**Calculated Fermi velocity and density of states near the Fermi level of crystals of space group P3m1**

The 11 crystals of space group P3m1 in the table below are compared by their Fermi velocity and density of states near the Fermi level, which were computed with VASP 6.6.1 at the TPSS level. The crystal structures used here had already been relaxed with PBE before these calculations were carried out. Unlike the other columns, the mean atomic mass was not calculated but taken from the formula of each crystal.

| crystal | mean Fermi velocity (×10⁵ m/s) | mean atomic mass (u) | DOS within 0.2 eV of the Fermi level (states/eV per atom) |
|---|---|---|---|
| ReMo | 3.739 | 141.08 | 1.114 |
| TiNbN2 | 2.840 | 42.20 | 0.691 |
| InAuSn | 10.560 | 143.50 | 0.416 |
| TaVN2 | 2.605 | 64.98 | 0.402 |
| Hg2BiBr | 6.283 | 172.52 | 0.395 |
| TaRuN2 | 5.376 | 77.51 | 0.383 |
| Hg2AsBr | 6.396 | 139.00 | 0.292 |
| Hg2PBr | 6.165 | 128.01 | 0.275 |
| TaNbN2 | 3.374 | 75.47 | 0.250 |
| GaAuSe2 | 3.725 | 106.16 | 0.229 |
| Si3C | 5.210 | 24.07 | 0.209 |

Crystals with a higher mean atomic mass tend to have a higher Fermi velocity as well, although this is a general tendency and not a strict rule. When TaNbN2 and Si3C are compared, the tendency is reversed: TaNbN2 has the higher mean atomic mass, 75.47 u against 24.07 u, yet its Fermi velocity is lower, 3.374 ×10⁵ m/s against 5.210 ×10⁵ m/s.

The crystals ReMo and TaRuN2 break the pattern as well, since ReMo combines the higher mean atomic mass of the two (141.08 u vs. 77.51 u) with a lower Fermi velocity (3.739 ×10⁵ m/s vs. 5.376 ×10⁵ m/s). ReMo and InAuSn have nearly the same mean atomic mass (141.08 u and 143.50 u), but their Fermi velocity differs clearly, being 3.739 ×10⁵ m/s for ReMo and 10.560 ×10⁵ m/s for InAuSn.